## Crystals of space group I4/mmm, calculated formation energy and mean nearest-neighbour distance

VASP 6.6.1 calculations with PBEsol gave the formation energy and mean nearest-neighbour distance of the 13 crystals of space group I4/mmm tabulated below. The mean atomic mass is taken from the formula, not from any calculation.

| crystal | formation energy (eV/atom) | mean nearest-neighbour distance (Å) | mean atomic mass (u) |
|---|---|---|---|
| Sn4PbTe5 | -0.3049 | 3.14 | 132.00 |
| ZrCd3 | -0.0994 | 3.00 | 107.11 |
| Al3In | 0.1298 | 2.93 | 48.94 |
| Rb2SnBr4Cl2 | -1.4207 | 2.80 | 75.57 |
| BaRh2Sb2 | -0.6783 | 2.77 | 117.33 |
| Ti2Zn5Rh | -0.2615 | 2.65 | 65.69 |
| CaCu2Ge2 | -0.4166 | 2.56 | 62.49 |
| Mn3Ga2Co6Si | -0.3413 | 2.41 | 57.16 |
| EuCo2P2 | -1.0351 | 2.37 | 66.35 |
| Ca2InPO2 | -1.7577 | 2.32 | 42.99 |
| Ba4HfSnPb2O12 | -2.3373 | 2.26 | 72.65 |
| Ba2SrCaZr4O12 | -3.3462 | 2.24 | 47.96 |
| ZrHf2TiN4 | -1.9456 | 2.20 | 69.01 |

The largest mean nearest-neighbour distance belongs to Sn4PbTe5 (3.14 Å), the smallest mean nearest-neighbour distance to ZrHf2TiN4 (2.20 Å). The mean nearest-neighbour distance mostly follows the formation energy, being larger in crystals whose formation energy is higher. Mn3Ga2Co6Si and Rb2SnBr4Cl2 run against the tendency. Mn3Ga2Co6Si has the higher formation energy, -0.3413 eV/atom against -1.4207 eV/atom, yet the smaller mean nearest-neighbour distance, 2.41 Å against 2.80 Å.